## Crystals of three elements: calculated mean nearest-neighbour distance and formation energy

The following table summarises the mean nearest-neighbour distance and formation energy obtained so far for 9 crystals of three elements. Every value comes from a calculation with PET-OMat-S, run in UPET 0.3.1.

| crystal | structure | mean nearest-neighbour distance (Å) | formation energy (eV/atom) |
|---|---|---|---|
| NbPdGe | P4/nmm | 2.6052 | -0.290 |
| ScZr2V | Pmm2 | 3.0118 | 0.221 |
| PtIr3Ge4 | Pm | 2.5004 | -0.374 |
| Al5Ni2Cu3 | Cm | 2.4419 | -0.376 |
| Mg14GaW | Amm2 | 3.0130 | 0.126 |
| CoAgGe2 | Pmc2_1 | 2.4419 | 0.001 |
| Ta3NbN4 | Pmm2 | 2.2327 | -1.185 |
| Si2Sn3Pb3 | Pmm2 | 2.7752 | 0.245 |
| Hf3TaSi8 | C222 | 2.6046 | -0.466 |

Looking across the table, the formation energy and the mean nearest-neighbour distance mostly move together, so that a higher formation energy usually comes with a larger mean nearest-neighbour distance. Against this trend, CoAgGe2 combines a higher formation energy than Hf3TaSi8 (0.001 eV/atom versus -0.466 eV/atom) with a mean nearest-neighbour distance that is smaller (2.4419 Å versus 2.6046 Å). Among these crystals, Si2Sn3Pb3 has the highest formation energy, at 0.245 eV/atom, while Ta3NbN4 has the lowest, at -1.185 eV/atom.